PBEsol calculations in Quantum ESPRESSO 7.5 supplied the mean nearest-neighbour distance, net spin moment per atom and density of states near the Fermi level of the 6 films with (10-10) faces in the following table.

| crystal | crystal structure | film | mean nearest-neighbour distance (Å) | net moment per atom (μB) | DOS within 0.2 eV of the Fermi level (states/eV per atom) |
|---|---|---|---|---|---|
| Ti2CrN3(10-10) | P-3m1 | 7.7 Å | 1.9238 | 0.2 | 0.433 |
| MnPdTe2(10-10) | P-3m1 | 7.1 Å | 2.7223 | 0.9 | 0.572 |
| MnSe(10-10) | NiAs type | 9.8 Å | 2.5801 | 2.0 | 0.585 |
| MnSb(10-10) | NiAs type | 13.8 Å | 2.6738 | 1.6 | 0.644 |
| VSe(10-10) | NiAs type | 15.8 Å | 2.5085 | 1.0 | 1.061 |
| NiPd(10-10) | R-3m | 4.6 Å | 2.4283 | 0.6 | 1.675 |

Ordering the crystals by net spin moment per atom does not bring the density of states near the Fermi level into any recognisable order. The 3 crystals that contain manganese have a mean density of states near the Fermi level of 0.600 states/eV per atom, the remainder one of 1.056 states/eV per atom. The density of states near the Fermi level ranges from 0.433 states/eV per atom for Ti2CrN3(10-10) to 1.675 states/eV per atom for NiPd(10-10).